# Crystals of four elements: calculated minimum direct gaps

The following table gives the minimum direct gaps of 8 crystals of four elements, as calculated with DD-RSH-CAM in VASP 6.6.1. Structural relaxation had been carried out separately, with HSE06+D3, prior to these calculations. The mean atomic mass required no calculation of the crystal and was obtained from the formula alone.

```
crystal	minimum direct gap (eV)	mean atomic mass (u)
H2C5S2N2 (P2_1/c)	3.53	14.02
TeH4CN2 (Pnma)	5.01	21.46
H4SeCN2 (Pnma)	6.01	15.38
H4CN2O (Pnma)	9.44	7.51
AlGePS (P3m1)	2.81	40.66
AlSnPS (P3m1)	1.87	52.18
AlSiPS (P3m1)	3.03	29.53
H4CSN2 (Pnma)	6.53	9.51
```

In most cases, a higher mean atomic mass was accompanied by a smaller minimum direct gap. An exception to this tendency was TeH4CN2: its mean atomic mass was higher than that of H2C5S2N2 (21.46 u against 14.02 u), yet its minimum direct gap was larger (5.01 eV against 3.53 eV).